Using SevenNet-l3i5 as implemented in SevenNet, we obtain the surface energy and mean nearest-neighbour distance of 10 films that contain oxygen, shown in the table.

```json
[
  {"crystal": "YAlO3(11-20)", "crystal structure": "R-3c", "film": "10.5 Å", "surface energy (J/m²)": 1.211, "mean nearest-neighbour distance (Å)": 1.95},
  {"crystal": "Li2MnO2(0001)", "crystal structure": "P-3m1", "film": "10.5 Å", "surface energy (J/m²)": 0.487, "mean nearest-neighbour distance (Å)": 2.04},
  {"crystal": "TiO2(001)", "crystal structure": "rutile", "film": "7.4 Å", "surface energy (J/m²)": 1.510, "mean nearest-neighbour distance (Å)": 1.88},
  {"crystal": "MgZnO2(11-20)", "crystal structure": "P3m1", "film": "4.9 Å", "surface energy (J/m²)": 1.131, "mean nearest-neighbour distance (Å)": 1.93},
  {"crystal": "Ba2TaBiO6(010)", "crystal structure": "C2/m", "film": "6.0 Å", "surface energy (J/m²)": 0.445, "mean nearest-neighbour distance (Å)": 2.13},
  {"crystal": "HfO2(100)", "crystal structure": "P4_2/nmc", "film": "3.6 Å", "surface energy (J/m²)": 0.862, "mean nearest-neighbour distance (Å)": 2.00},
  {"crystal": "ScAlO3(100)", "crystal structure": "C2/m", "film": "6.2 Å", "surface energy (J/m²)": 0.512, "mean nearest-neighbour distance (Å)": 1.84},
  {"crystal": "GeO2(0001)", "crystal structure": "P3_121", "film": "13.4 Å", "surface energy (J/m²)": 0.473, "mean nearest-neighbour distance (Å)": 1.76},
  {"crystal": "CdSnO3(001)", "crystal structure": "C2/m", "film": "21.1 Å", "surface energy (J/m²)": 0.836, "mean nearest-neighbour distance (Å)": 2.08},
  {"crystal": "ZrHfO4(001)", "crystal structure": "P2_1", "film": "10.5 Å", "surface energy (J/m²)": 2.166, "mean nearest-neighbour distance (Å)": 2.05}
]
```

The mean nearest-neighbour distance ranges from 1.76 Å for GeO2(0001) to 2.13 Å for Ba2TaBiO6(010). Knowing the mean nearest-neighbour distance of a crystal here says little about its surface energy. The surface energy separates Li2MnO2(0001) (0.487 J/m²) clearly from ZrHfO4(001) (2.166 J/m²), even though their values of mean nearest-neighbour distance are nearly equal at 2.04 Å and 2.05 Å.